For 8 point defects in crystals that contain boron, the gap between filled and empty levels and maximum atomic spin moment were computed at the HSE06 level with VASP. The table gives the results. Structures used here come from earlier relaxations with PBE.

| crystal | crystal structure | defect | gap between filled and empty levels (eV) | max. spin moment of an atom (μB) |
|---|---|---|---|---|
| Na3BN2 | P2_1/c | Hg-doped, cell of 24 atoms | 1.3 | 0.4 |
| LuScB2O6 | R-3 | Ti-doped, cell of 40 atoms | 3.1 | 0.9 |
| AlB2P3 | Cmc2_1 | Hg-doped, cell of 72 atoms | 0.0 | 0.1 |
| YScB2O6 | R-3 | Y vacancy, cell of 39 atoms | 0.0 | 0.3 |
| BAs | zinc blende | As vacancy, cell of 53 atoms | 0.0 | 0.1 |
| B2AsN | P-4m2 | N vacancy, cell of 31 atoms | 0.0 | 0.1 |
| AlBN2 | – | C-doped, sheet, cell of 32 atoms | 2.6 | 0.3 |
| BN | I-4m2 | B vacancy, −2% biaxial strain in the (001) plane, cell of 31 atoms | 1.7 | 0.5 |

In most pairs of crystals, the one with the larger maximum atomic spin moment also has the larger gap between filled and empty levels. Compare Hg-doped Na3BN2 and C-doped AlBN2: the maximum atomic spin moment is 0.4 μB for Hg-doped Na3BN2 and 0.3 μB for C-doped AlBN2, while the gap between filled and empty levels is 1.3 eV and 2.6 eV. Against the tendency, the gap between filled and empty levels of Hg-doped Na3BN2 is smaller.